Calculations with CHGNet 0.3.0 in the chgnet package gave the volume per atom and Poisson's ratio of 11 crystals of space group C2/m that contain oxygen. These values are collected in the table. The calculations cover crystals that may not all be makeable. Some exist only on paper.

```
crystal,volume per atom (Å³),Poisson's ratio
Na2CoSnO4,11.845,0.3512
HfV3O8,10.866,0.3618
Li2TiCoO4,9.364,0.3542
Mn4ZnO8,11.896,0.3470
Y2Si2O7,13.431,0.3341
Lu2Si2O7,12.696,0.3253
Er2Si2O7,13.082,0.3291
HfTi2NbO8,11.633,0.3407
Ti2NbVO8,11.155,0.3498
ZrTi2NbO8,11.779,0.3441
TaV3O8,10.885,0.3674
```

TaV3O8 has the highest Poisson's ratio in the table, at 0.3674. Lu2Si2O7 has the lowest, at 0.3253. In most pairs of crystals, the one with the larger volume per atom has the lower Poisson's ratio. Na2CoSnO4 and HfTi2NbO8 break the tendency. With 11.845 Å³, the volume per atom of Na2CoSnO4 is larger than the 11.633 Å³ of HfTi2NbO8. Its Poisson's ratio, 0.3512, is higher than the 0.3407 of HfTi2NbO8. Averaged over the 3 crystals that contain silicon, the Poisson's ratio is 0.3295. Averaged over the others, it is 0.3520.